Elastic constant C33, elastic constant C44 and mean nearest-neighbour distance across crystals of two elements

Ran 15 crystals of two elements in SevenNet 0.13.0 with SevenNet-0. The table lists the resulting elastic constant C33, elastic constant C44 and mean nearest-neighbour distance.

```
crystal           C33 (GPa)  C44 (GPa)  mean nearest-neighbour distance (Å)
MoN (WC type)           694        102                                 2.19
HfO2 (rutile)           408         91                                 2.10
RuW (WC type)           408         38                                 2.76
AlN (wurtzite)          326         99                                 1.90
V3Mo2 (R-3m)            279         36                                 2.62
CuRu (P4/mmm)           237         42                                 2.59
Al2Mo (I4/mmm)          232         29                                 2.72
CrNi4 (I4/m)            224        106                                 2.48
Sn3N4 (P6_3/m)          206         20                                 2.06
RhTe (NiAs type)        205         29                                 2.75
MnPd (P4/mmm)           147         71                                 2.71
Mg2Au3 (P-3m1)          111         14                                 2.78
Sn3Sb (I-42d)            71          2                                 3.08
LiBi (P4/mmm)            35          8                                 3.18
K2O (P-3)                18          6                                 2.65
```

Sorting by elastic constant C44 roughly sorts by elastic constant C33 too. A higher elastic constant C44 mostly goes with a higher elastic constant C33. One case that does not fit: CrNi4 against RuW. The elastic constant C44 of CrNi4 is higher (106 GPa against 38 GPa). Its elastic constant C33 is lower (224 GPa against 408 GPa). For elastic constant C33, MoN is at the top with 694 GPa and K2O at the bottom with 18 GPa.